This table covers 16 films that contain silicon. Their mean nearest-neighbour distance and surface energy were obtained from calculations with PBE in GPAW.

| crystal | crystal structure | film | mean nearest-neighbour distance (Å) | surface energy (J/m²) |
|---|---|---|---|---|
| CaLi2Si(110) | P4/mmm | 5.0 Å | 2.709 | 0.40 |
| SiO2(001) | P4_12_12 | 7.1 Å | 1.599 | 1.86 |
| Co3Ni2Si10(001) | C2/m | 8.1 Å | 2.301 | 1.94 |
| Si3Ge2C(100) | I-4m2 | 3.6 Å | 2.100 | 0.75 |
| Si2C(100) | Imm2 | 4.8 Å | 1.941 | 1.78 |
| NiPtSiGe(110) | P4mm | 4.8 Å | 2.440 | 0.69 |
| Fe2SiGe(001) | P2_1 | 4.6 Å | 2.346 | 1.45 |
| Si3GeC2(100) | Imm2 | 4.9 Å | 1.956 | 1.59 |
| TaSiC2(10-10) | P6_3mc | 13.9 Å | 1.938 | 1.50 |
| TaW2Si6(001) | Fmmm | 6.9 Å | 2.556 | 2.18 |
| TiSi(110) | rock salt | 9.0 Å | 2.514 | 1.92 |
| Pt2SiGe(100) | Pmn2_1 | 3.7 Å | 2.471 | 0.86 |
| WSiC2(11-20) | P3m1 | 6.2 Å | 1.891 | 1.94 |
| TiSi2(001) | Cmcm | 7.2 Å | 2.470 | 1.60 |
| ZrTiSi4(110) | F222 | 4.3 Å | 2.479 | 1.74 |
| PtSi(100) | Pnma | 5.7 Å | 2.394 | 1.43 |

The surface energy is highest for TaW2Si6(001), with 2.18 J/m², and lowest for CaLi2Si(110), with 0.40 J/m². Across the table, the mean nearest-neighbour distance and the surface energy vary without a recognizable connection.